The table lists the defect formation energy and gap between filled and empty levels of 14 point defects in crystals that contain nitrogen. I calculated all values with PBEsol in Quantum ESPRESSO.

```
crystal	crystal structure	defect	defect formation energy (eV)	gap between filled and empty levels (eV)
Y2Sc3N5	C2/m	N-on-Sc antisite (site 2 of 2), cell of 30 atoms	8.761	0.2
Sc3Al2InN6	C2	Sc-on-Al antisite (site 2 of 2), cell of 36 atoms	-1.607	1.2
YScAlN3	P3m1	Al-on-Y antisite, cell of 24 atoms	1.498	0.6
Al2PN	R3m	H interstitial, cell of 29 atoms	0.655	0.0
AlGa2PN2	Cm	P interstitial, cell of 25 atoms	3.301	0.0
Mg2SiGeN4	P2_1	Mg vacancy (site 2 of 2), cell of 31 atoms	6.535	0.0
Al2GaInN4	Cm	Al-on-Ga antisite, cell of 32 atoms	-1.779	1.7
Y2Sc2InN5	C2/m	Y vacancy, cell of 29 atoms	8.907	0.0
GaIn2N3	Pm	Ga interstitial, cell of 25 atoms	5.287	0.0
AlGaIn2N4	I-4	Al-on-In antisite (site 1 of 2), cell of 32 atoms	-2.405	1.0
Sc2InN3	Immm	Sc-on-In antisite, cell of 30 atoms	-4.665	1.0
GaIn3N4	P3m1	N vacancy (site 2 of 4), cell of 31 atoms	1.509	0.0
ZnGeN2	R3m	Ge-on-Zn antisite, cell of 28 atoms	0.911	0.0
GaInN2	P3m1	Ga-on-In antisite, cell of 36 atoms	-1.282	0.4
```

Crystals with a larger gap between filled and empty levels mostly have a lower defect formation energy. The tendency does not hold for the N-on-Sc antisite in Y2Sc3N5 and the H interstitial in Al2PN. With 0.2 eV against 0.0 eV, the N-on-Sc antisite in Y2Sc3N5 has the larger gap between filled and empty levels, but its defect formation energy, 8.761 eV, is higher than that of the H interstitial in Al2PN, 0.655 eV. The mean defect formation energy is 6.389 eV for the 3 crystals that contain yttrium and 0.587 eV for all other crystals in the table. In this set, the Y vacancy in Y2Sc2InN5 has the highest defect formation energy and the Sc-on-In antisite in Sc2InN3 the lowest defect formation energy, with values of 8.907 eV and −4.665 eV.

All defects here are neutral. Their energies refer to atoms exchanged with the pure elements.